For 10 films with (001) faces that contain sulfur, the table gives the mean nearest-neighbour distance and band gap as calculated with PBE in GPAW.

\begin{tabular}{lrrrr}
\hline
crystal & crystal structure & film & mean nearest-neighbour distance (Å) & band gap (eV) \\
\hline
MgS(001) & rock salt & 7.8 Å & 2.5628 & 2.8 \\
SrS(001) & – & 12 Å, Sr at the surface & 2.9950 & 2.6 \\
SrMgS2(001) & – & 12 Å, Mg at the surface & 2.6817 & 1.8 \\
BiS2(001) & C2/m & 22.0 Å & 2.4294 & 1.2 \\
PbS(001) & rock salt & 15.0 Å & 2.8540 & 0.8 \\
TiCu4S4(001) & I-42m & 5.3 Å & 2.2224 & 0.7 \\
TiS2(001) & Fd-3m & 7.2 Å & 2.3516 & 0.0 \\
S(001) & Cmmm & 12.9 Å & 2.3721 & 0.0 \\
ReTeS(001) & F-43m & 5.1 Å & 2.4652 & 0.0 \\
V4GaS8(001) & F-43m & 9.7 Å & 2.3030 & 0.0 \\
\hline
\end{tabular}

In most cases, a crystal whose band gap is larger also has a larger mean nearest-neighbour distance. Compare TiCu4S4(001) with S(001): the band gap is 0.7 eV and 0.0 eV, so TiCu4S4(001) has the larger band gap. The mean nearest-neighbour distance of TiCu4S4(001) (2.2224 Å) is nevertheless smaller than that of S(001) (2.3721 Å).